## Density and volume per atom of crystals that contain nitrogen

Calculations with PBE in VASP were carried out for 20 crystals that contain nitrogen, and the resulting density and volume per atom are collected in the table. The mean atomic mass in the table is not a result of the calculations but follows directly from the formula.

| crystal | mean atomic mass (u) | density (g/cm³) | volume per atom (Å³) |
|---|---|---|---|
| Be2N (antifluorite) | 10.7 | 2.5 | 7.16 |
| C3N4 (P-6m2) | 13.2 | 2.0 | 11.08 |
| AlN (Ibam) | 20.5 | 3.1 | 10.83 |
| VAl4N5 (C2/c) | 22.9 | 4.4 | 8.58 |
| Mg4Ti3N4 (P-43m) | 27.0 | 3.4 | 13.21 |
| LiGeN (P6_3mc) | 31.2 | 4.2 | 12.34 |
| Zn2Si2N (Cmmm) | 40.2 | 4.8 | 13.95 |
| Mg2Ge2N (P-6m2) | 41.6 | 3.5 | 19.63 |
| GaN (P-3m1) | 41.9 | 5.9 | 11.70 |
| AlGa3N2 (P-3m1) | 44.0 | 4.6 | 15.94 |
| HfBeC2N (Pc) | 45.1 | 7.6 | 9.83 |
| MgPb2H6N (Fm-3m) | 45.9 | 7.5 | 10.19 |
| MnRuN2 (P4/mmm) | 46.0 | 8.4 | 9.12 |
| Ga4P3N (P-4m2) | 48.2 | 4.4 | 18.29 |
| Ga3AsN2 (I-4m2) | 52.0 | 5.7 | 15.13 |
| TaMnN2 (P6mm) | 66.0 | 7.2 | 15.14 |
| ZrTa2N4 (Pmma) | 72.7 | 9.9 | 12.23 |
| La3N (P6/mmm) | 107.7 | 6.5 | 27.63 |
| Ta3N (P-6m2) | 139.2 | 11.8 | 19.54 |
| Ta5N (P4/mmm) | 153.1 | 9.8 | 25.96 |

On the whole, mean atomic mass increases along with density: where the density is higher, the mean atomic mass is usually higher too. Exceptions exist, such as GaN compared with Ga4P3N. The density of GaN (5.9 g/cm³) is higher than that of Ga4P3N (4.4 g/cm³), but its mean atomic mass (41.9 u) is lower than 48.2 u. Although the atoms of Ga4P3N are heavier than those of GaN, Ga4P3N has the lower density. The reason is the volume per atom, which is 18.29 Å³ for Ga4P3N and 11.70 Å³ for GaN, and density is mean atomic mass divided by that volume. This is also observed for HfBeC2N and Ga3AsN2. Here, HfBeC2N is found to have the higher density of the two (7.6 g/cm³, against 5.7 g/cm³ for Ga3AsN2), but a mean atomic mass of 45.1 u, which is lower than the 52.0 u of Ga3AsN2. That Ga3AsN2 is less dense than HfBeC2N despite its heavier atoms comes down to volume. Each atom of Ga3AsN2 occupies 15.13 Å³, each atom of HfBeC2N only 9.83 Å³, and since density is mean atomic mass over volume per atom, this difference decides the result. Of the crystals listed, 4 contain tantalum. Their mean density is 9.7 g/cm³, against 4.9 g/cm³ for the remainder. The lowest density is obtained for C3N4 (2.0 g/cm³) and the highest density for Ta3N (11.8 g/cm³).